**Films that contain hafnium: work function and density of states near the Fermi level**

For this part of the report we calculated the work function and density of states near the Fermi level of 10 films that contain hafnium using LDA in SIESTA, and the results are collected in the table. For the crystal structures we relied on a previous relaxation done with PBEsol.

```
crystal           crystal structure                     film  work function (eV)  DOS within 0.2 eV of the Fermi level (states/eV per atom)
HfTiC(11-20)                    R3m                    6.3 Å                 3.0                                                       0.97
HfSi(100)                      Pnma                    3.4 Å                 3.0                                                       0.81
HfWCN(11-20)                   P3m1                    4.5 Å                 3.8                                                       0.79
HfTaN2(11-20)                 P-6m2                    4.5 Å                 3.7                                                       0.71
Hf2HC(10-10)                   R-3m                    5.7 Å                 3.7                                                       0.56
HfTiN2(110)                  P4/mmm                    8.8 Å                 2.5                                                       0.49
HfTa2Si4Ge2(001)                  –  13 Å, Si at the surface                 4.3                                                       0.49
Zr2Hf2C3N(11-20)               R-3m                    4.9 Å                 3.3                                                       0.48
Hf2NbN3(001)                   Cmcm                    6.7 Å                 2.6                                                       0.41
HfTiSi4(001)                   C2/m                   12.8 Å                 4.7                                                       0.33
```

We looked for a link between the work function and the density of states near the Fermi level, but in this table there is no clear one. HfTiSi4(001) comes out with the largest work function in the table, 4.7 eV, while HfTiN2(110) has the smallest, 2.5 eV.